## Calculated density of states near the Fermi level and substitution energy of point defects in crystals that contain tungsten

Calculated values of density of states near the Fermi level and substitution energy are given below for 7 point defects in crystals that contain tungsten. All were obtained with PBEsol using Quantum ESPRESSO.

| crystal | crystal structure | defect | DOS within 0.4 eV of the Fermi level (states/eV per atom) | substitution energy (eV) |
|---|---|---|---|---|
| ReW2O9 | Cmmm | Ta-doped, cell of 24 atoms | 0.1 | -1.78 |
| WMo3C4 | P-6m2 | P-doped, cell of 24 atoms | 0.2 | 0.36 |
| WMoC | I-4m2 | Si-doped, cell of 30 atoms | 0.4 | 3.79 |
| WMo2 | CdI2 type | Zr-doped, cell of 27 atoms | 0.6 | -0.12 |
| Cr2WP3 | P-6m2 | Fe-doped, cell of 24 atoms | 0.6 | 0.52 |
| WMoN2 | Pmm2 | C-doped, cell of 32 atoms | 0.5 | -0.07 |
| Mg2WB6 | P6/mmm | Zn-doped, cell of 36 atoms | 0.2 | 1.26 |

No clear relation between the density of states near the Fermi level and the substitution energy is apparent in this table. The energies listed are for neutral defects, the atoms being exchanged with the pure elements.